Calculated values (SevenNet-l3i5, SevenNet 0.13.0) of the formation energy, elastic constant C13 and bulk modulus are listed for 9 crystals that contain copper.

| crystal | structure | formation energy (eV/atom) | C13 (GPa) | bulk modulus (GPa) |
|---|---|---|---|---|
| VFeCu2Sb2 | P4mm | 0.177 | 95.3 | 108.7 |
| Co3Ni3Cu2 | P-4m2 | 0.049 | 170.3 | 204.0 |
| YTaCu8Ag2 | R3m | -0.078 | 99.3 | 130.8 |
| AlCuIrRu | P4mm | -0.176 | 203.6 | 212.4 |
| Ti2CuRu | P4/mmm | -0.454 | 148.0 | 168.6 |
| AlCuSe2 | R-3m | -0.486 | 41.7 | 61.7 |
| CdCu2SiO4 | P-3m1 | -0.844 | 121.3 | 129.6 |
| Cu2SiO4 | I4_1/amd | -1.399 | 63.0 | 84.3 |
| HfTiGaCuO6 | R3 | -2.342 | 83.7 | 147.6 |

The highest bulk modulus belongs to AlCuIrRu, at 212.4 GPa. The lowest belongs to AlCuSe2, at 61.7 GPa. In most cases, the crystal with the higher elastic constant C13 also has the higher bulk modulus. This does not hold for CdCu2SiO4 and HfTiGaCuO6. The elastic constant C13 of CdCu2SiO4, 121.3 GPa, exceeds the 83.7 GPa of HfTiGaCuO6, but the bulk modulus of CdCu2SiO4 is lower: 129.6 GPa against 147.6 GPa.